**Point defects in crystals that contain oxygen and their change in volume per atom, distance to the site's neighbours and maximum atomic spin moment**

In this section I turn to 14 point defects in crystals that contain oxygen. Their change in volume per atom, distance to the site's neighbours and maximum atomic spin moment, as listed below, come from calculations with PBEsol that I carried out in the unnamed plane-wave code.

| crystal | crystal structure | defect | change in volume (%) | mean distance to neighbours (Å) | max. spin moment of an atom (μB) |
|---|---|---|---|---|---|
| Ti4Bi2O11 | C2/m | P-doped, cell of 34 atoms | 4.6 | 2.1955 | 0.1 |
| Na4SeSO8 | F222 | Cl-doped, cell of 28 atoms | 7.8 | 2.6816 | 0.2 |
| HfO2 | Pca2_1 | 25% Y | 5.1 | 2.2844 | 0.3 |
| HfTi3O8 | Amm2 | 6.25% F | -2.8 | 1.9706 | 0.3 |
| YAlO3 | Pnma | Ge-doped, cell of 40 atoms | 2.5 | 2.0367 | 0.3 |
| MgZnO2 | R-3m | 6.25% Au, −1.5% biaxial strain in the (0001) plane | 0.9 | 2.2574 | 0.5 |
| TiO2 | rutile | 25% La | 25.9 | 2.3922 | 0.5 |
| ZnCdO2 | Pmn2_1 | Cu-doped, cell of 32 atoms | -0.3 | 1.9700 | 0.6 |
| ScVO4 | I4_1/a | Cd-doped, cell of 24 atoms | 11.9 | 2.3093 | 0.6 |
| HfSiO4 | I4_1/amd | 12.5% V | -1.4 | 2.1024 | 0.9 |
| NiO | R-3m | Pb-doped, cell of 28 atoms | 6.0 | 2.3890 | 1.3 |
| ZnGa2O4 | spinel | Ni-doped, cell of 28 atoms | -0.2 | 1.9554 | 1.5 |
| VMnO4 | Cmmm | 25% Ti | 1.2 | 1.9381 | 2.3 |
| TiFe2BiO6 | R3 | Pb-doped, cell of 40 atoms | 6.3 | 2.5536 | 3.6 |

The change in volume per atom ranges from -2.8 % for HfTi3O8 with 6.25% F to 25.9 % for TiO2 with 25% La. A larger distance to the site's neighbours goes, in most cases, with a larger change in volume per atom. Consider HfSiO4 with 12.5% V and VMnO4 with 25% Ti. The distance to the site's neighbours is 2.1024 Å for HfSiO4 with 12.5% V and 1.9381 Å for VMnO4 with 25% Ti, so HfSiO4 with 12.5% V has the larger distance to the site's neighbours. Its change in volume per atom, however, is smaller: -1.4 %, as against 1.2 %. With a distance to the site's neighbours of 2.3922 Å, TiO2 with 25% La is very close to Pb-doped NiO at 2.3890 Å. The change in volume per atom, on the other hand, is 25.9 % for TiO2 with 25% La and 6.0 % for Pb-doped NiO.